# Calculated ionisation energy and band gap of films that contain arsenic

For 10 films that contain arsenic, the table gives the ionisation energy and band gap obtained from PBE calculations in CP2K. The crystal structures had been relaxed with r2SCAN before these calculations.

| crystal | crystal structure | film | ionisation energy (eV) | band gap (eV) |
|---|---|---|---|---|
| Al2BAsP2(100) | Imm2 | 5.5 Å | 5.336 | 0.2 |
| Al7Sb2As5(110) | – | 14 Å, Sb at the surface | 4.727 | 0.4 |
| Al3Ga3Sb2As4(010) | Cm | 18.8 Å | 4.674 | 0.6 |
| Al3AsPN(11-20) | P3m1 | 5.5 Å | 5.306 | 0.7 |
| AlAs(110) | – | 14 Å, As at the surface | 5.319 | 0.9 |
| Al3SbAs2(11-20) | P3m1 | 8.3 Å | 5.018 | 1.0 |
| Ga4SbAsP2(11-20) | R3m | 8.1 Å | 4.893 | 1.0 |
| LiMgAs(110) | half-Heusler | 11.0 Å | 4.728 | 1.4 |
| GaAlAs2(010) | Cm | 10.0 Å | 5.313 | 1.4 |
| AlIn2As3(100) | I-4m2 | 4.2 Å | 5.225 | 1.6 |

Of all entries, Al2BAsP2(100) shows the highest ionisation energy and Al3Ga3Sb2As4(010) the lowest, with 5.336 eV and 4.674 eV respectively. No clear link between the band gap and the ionisation energy appears among these crystals. The 4 crystals that contain antimony have a mean ionisation energy of 4.828 eV, the others one of 5.204 eV.